The following minimum direct gap, ionisation energy and electron affinity of 6 sheets that contain tellurium come from calculations I ran in GPAW with PW91. The crystal structures were relaxed beforehand with rev-vdW-DF2.

| crystal | form | minimum direct gap (eV) | ionisation energy (eV) | electron affinity (eV) |
|---|---|---|---|---|
| GeSnBi4Te8 | 2 layers | 0.626 | 4.725 | 4.099 |
| WMoTe3Se | 2 layers | 1.124 | 4.515 | 3.592 |
| CdPTe3 | single layer | 0.719 | 5.120 | 4.402 |
| SnBiSbTe4 | parallel, Te over Te | 0.833 | 4.801 | 4.096 |
| WTeS | 2 layers | 1.506 | 5.721 | 4.721 |
| MoTe2 | single layer | 1.092 | 4.920 | 3.828 |

The electron affinity is largest for WTeS and smallest for WMoTe3Se. I see a general tendency for ionisation energy and electron affinity to increase together. MoTe2 goes against this. Its ionisation energy is higher than that of GeSnBi4Te8 (4.920 eV against 4.725 eV), yet its electron affinity is smaller (3.828 eV against 4.099 eV).